The following table contains calculated values of density and volume per atom for 15 crystals of space group F-43m. The calculations were carried out in UPET 0.3.1 with PET-OMat-S+D3(BJ). The mean atomic mass in the table is not a result of the calculations. It follows directly from the formula. Calculations like these are not able to show that every one of these crystals can be made. A number of them exist only on paper.

```
crystal,density (g/cm³),volume per atom (Å³),mean atomic mass (u)
BaMgFeH6,3.9,10.471,24.84
SrLiTiH6,2.3,12.037,16.50
BaSrFeH6,4.3,12.206,31.87
KLaMgMoO6,5.3,12.279,39.43
RbLaMgMoO6,5.8,12.572,44.06
LaMgTlMoO6,7.4,12.623,55.95
MgZnIn4O8,6.2,12.987,48.35
SrZrTiPbO6,6.7,13.198,52.99
CsNaMnH6,2.5,16.005,24.10
CsKMnH6,2.5,17.458,25.89
Al5AuS8,3.9,18.124,42.03
Al5AgS8,3.3,18.178,35.66
CsRbMnH6,2.8,18.332,31.04
CsClO4,3.1,20.899,38.73
CsRbScTlCl6,3.4,33.305,68.04
```

The highest density in the table is found for LaMgTlMoO6 (7.4 g/cm³), and the lowest density for SrLiTiH6 (2.3 g/cm³). A higher mean atomic mass mostly goes with a higher density in this table, but not in every case. Not all crystals follow the trend, as CsRbScTlCl6 and KLaMgMoO6 show. The mean atomic mass is higher for CsRbScTlCl6 (68.04 u versus 39.43 u), but the density of CsRbScTlCl6, 3.4 g/cm³, is lower than that of KLaMgMoO6, 5.3 g/cm³. Although the atoms of CsRbScTlCl6 are heavier, it is the less dense of the two. This is explained by the room they take up: the volume per atom is 33.305 Å³ for CsRbScTlCl6, compared with 12.279 Å³ for KLaMgMoO6.